Table of band gaps for crystals that contain copper

Below are calculated values of the band gaps for 15 crystals that contain copper. The method is DD-r2SCANH, and the program is VASP. Before these calculations, the structures were relaxed with HSE06. The mean atomic mass depends only on the formula, not on the calculations.

| crystal | structure | mean atomic mass (u) | band gap (eV) |
|---|---|---|---|
| ZnCu2SiS4 | Pmn2_1 | 43.60 | 2.8 |
| MnCu2SiS4 | Pmn2_1 | 42.29 | 2.5 |
| MgMnCu4Si2S8 | Pm | 40.38 | 2.9 |
| Y2CuAgO4 | P-3m1 | 51.65 | 3.8 |
| Y2CuAgO4 | P-6m2 | 51.65 | 3.9 |
| CdCu2SiS4 | Pmn2_1 | 49.48 | 2.4 |
| YCuO2 | P6_3/mmc | 46.11 | 4.5 |
| Al2CuAsSe2 | I-4m2 | 58.40 | 2.0 |
| YAl2Cu3O6 | C2/m | 35.79 | 3.8 |
| LaCuO2 | R-3m | 58.61 | 4.6 |
| AlCuO2 | R-3m | 30.63 | 3.8 |
| CuCSN | P6_3mc | 30.41 | 4.1 |
| Al2CuAsS2 | I-4m2 | 42.76 | 2.3 |
| MgCu2SiS4 | Pmn2_1 | 38.47 | 3.3 |
| Al2CuAsTe2 | I-4m2 | 74.61 | 1.9 |

The band gap is largest for LaCuO2, with 4.6 eV. It is smallest for Al2CuAsTe2, with 1.9 eV. The band gap does not follow the mean atomic mass in any clear way in this table. If only the 3 crystals that contain arsenic are counted, the mean band gap is 2.1 eV. The other crystals give a mean of 3.5 eV. Consider Al2CuAsS2 2.3 eV, Al2CuAsSe2 2.0 eV, Al2CuAsTe2 1.9 eV. Only one element changes, going down its group. The band gap drops each time.